# Table of band gaps: crystals of space group I4/m that contain oxygen

Below are calculated values of the band gaps for 13 crystals of space group I4/m that contain oxygen. The method throughout was PBE, run in CP2K. No calculation was needed for the mean atomic mass, which is fixed by the formula.

| crystal | band gap (eV) | mean atomic mass (u) |
|---|---|---|
| HfSnPb2O6 | 2.30 | 80.8 |
| ZrSnPb2O6 | 2.20 | 72.0 |
| Sr2NbBiO6 | 2.18 | 57.3 |
| Ca2NbBiO6 | 2.17 | 47.8 |
| ZrTiPb2O6 | 2.07 | 64.9 |
| TiSnPb2O6 | 1.98 | 67.7 |
| Ca2TaSbO6 | 1.81 | 47.9 |
| Sr2PtSO6 | 1.38 | 49.8 |
| La2SnPbO6 | 1.29 | 70.0 |
| Sr2HfRuO6 | 0.00 | 55.1 |
| Ca2NbRuO6 | 0.00 | 37.0 |
| Li4WO4 | 0.00 | 30.6 |
| Li4ReO4 | 0.00 | 30.9 |

By and large, the mean atomic mass rises with the band gap. Crystals whose band gap is larger tend to have a mean atomic mass that is higher. It does not hold for Ca2NbBiO6 against La2SnPbO6: band gap 2.17 eV against 1.29 eV, but mean atomic mass 47.8 u against 70.0 u, so the mean atomic mass of Ca2NbBiO6 is lower. Although the band gap of ZrSnPb2O6 (2.20 eV) is close to that of Ca2NbBiO6 (2.17 eV), the mean atomic mass is quite different, 72.0 u for ZrSnPb2O6 and 47.8 u for Ca2NbBiO6. With just one element replaced by the next in its group, the band gap goes up step by step: TiSnPb2O6 1.98 eV, ZrSnPb2O6 2.20 eV, HfSnPb2O6 2.30 eV. Calculations of this kind do not show whether all of these crystals can be made, and some exist only on paper.